**Calculated density of states near the Fermi level and work function for films with (110) faces**

For this report, 18 films with (110) faces were studied. Their density of states near the Fermi level and work function, as calculated with PBEsol in CP2K, are shown in the table. The crystal structures used here had been relaxed beforehand with a different method, r2SCAN.

| crystal | crystal structure | film | DOS within 0.2 eV of the Fermi level (states/eV per atom) | work function (eV) |
|---|---|---|---|---|
| IrRuSi2(110) | P4/mmm | 19.0 Å | 0.4 | 5.1 |
| NiRu(110) | P4/mmm | 9.0 Å | 1.5 | 5.0 |
| Al2NiRh(110) | P4/mmm | 8.3 Å | 0.5 | 4.9 |
| VRu(110) | CsCl type | 16.8 Å | 1.4 | 4.9 |
| Al3NiCuPt(110) | P4mm | 4.2 Å | 0.5 | 4.9 |
| NbW4(110) | I4/mmm | 4.5 Å | 1.1 | 4.8 |
| V2RuMo(110) | Heusler | 4.2 Å | 1.1 | 4.7 |
| VWSi2Ge2(110) | P4/mmm | 4.6 Å | 0.7 | 4.6 |
| Al5Co2NiIr2(110) | P2/m | 10.6 Å | 0.5 | 4.6 |
| WSi2(110) | I4/mmm | 4.5 Å | 0.7 | 4.5 |
| TiAlCoCu(110) | Pmm2 | 6.5 Å | 0.9 | 4.5 |
| MgGaNi2(110) | Heusler | 6.2 Å | 0.6 | 4.5 |
| HfRu(110) | CsCl type | 18.1 Å | 0.4 | 4.4 |
| W3Mo4(110) | C2/m | 4.3 Å | 1.1 | 4.4 |
| TaW(110) | Cmme | 5.2 Å | 1.2 | 4.3 |
| Zr4AgAu(110) | P4/mmm | 9.2 Å | 1.4 | 3.9 |
| ZrTi2CN2(110) | I4/mmm | 4.4 Å | 0.5 | 2.9 |
| HfTiN2(110) | P4/mmm | 4.4 Å | 0.5 | 2.6 |

For this set of crystals, the work function does not follow the density of states near the Fermi level in any obvious way.